## Band gaps of crystals that contain tin: calculated values

This table gives calculated values of the band gaps for 6 crystals that contain tin. The calculations used PBE+D3(BJ) and were carried out in GPAW 26.7.0. Prior to these calculations, the structures were relaxed with r2SCAN+D3(BJ). The mean atomic mass given in the table is not a result of the calculations. It follows directly from the chemical formula.

| crystal | structure | mean atomic mass (u) | band gap (eV) |
|---|---|---|---|
| SnSe2 | P6_3mc | 92.2 | 0.5 |
| SnS2 | P6_3mc | 60.9 | 1.2 |
| SnCl4 | P2/c | 52.1 | 2.3 |
| ZnCdSn2O4 | Pmm2 | 59.9 | 0.0 |
| SnTe2 | P6_3mc | 124.6 | 0.0 |
| SnO2 | P6_3mc | 50.2 | 1.7 |

- In the series SnO2 1.7 eV, SnS2 1.2 eV, SnSe2 0.5 eV, SnTe2 0.0 eV, a single element is replaced by the next one down its group of the periodic table, and the band gap falls at each step.
- The mean atomic mass and the band gap vary largely in opposite directions: a higher mean atomic mass usually coincides with a smaller band gap.
- One deviation concerns SnSe2 and ZnCdSn2O4. The mean atomic mass is higher for SnSe2, at 92.2 u against 59.9 u, but the band gap of SnSe2, 0.5 eV, is larger than that of ZnCdSn2O4, 0.0 eV.

The band gaps given by PBE+D3(BJ) are typically lower than those found by measurement.